# Notes on crystals of space group R3m that contain tellurium: density and mean nearest-neighbour distance

Calculations with MACE-MPA-0+D3(BJ) in MACE give the density and mean nearest-neighbour distance of 13 crystals of space group R3m that contain tellurium. The table collects the results. The mean atomic mass is not a result of the calculations. It follows directly from the formula.

```
crystal,density (g/cm³),mean atomic mass (u),mean nearest-neighbour distance (Å)
ZnInAsTe,5.6,96,2.548
Sn4TeSeS6,5.0,73,2.617
MgZnTe2,4.6,86,2.691
HgZnTe2,6.8,130,2.699
As4Te3S3,5.2,78,2.703
Sb4Te3S3,5.8,97,2.878
SbAsTe2Se,6.3,106,2.884
ScSb3Te4Se2,6.2,108,2.896
Bi4Te3S3,7.4,131,2.956
BiSbTe2S,6.8,124,2.971
BiSb3Te5Se,6.9,129,3.026
YBiTe3,6.8,136,3.036
BiSb3Te6,6.9,134,3.051
```

Among these crystals, the mean nearest-neighbour distance of BiSb3Te6 is largest, namely 3.051 Å. That of ZnInAsTe is smallest, namely 2.548 Å. The mean nearest-neighbour distance and the mean atomic mass tend to rise together. Where the mean nearest-neighbour distance is larger, the mean atomic mass is mostly higher too. SbAsTe2Se is an exception. Its mean nearest-neighbour distance is larger than that of HgZnTe2 (2.884 Å against 2.699 Å). Yet its mean atomic mass, 106 u, is lower than that of HgZnTe2, 130 u.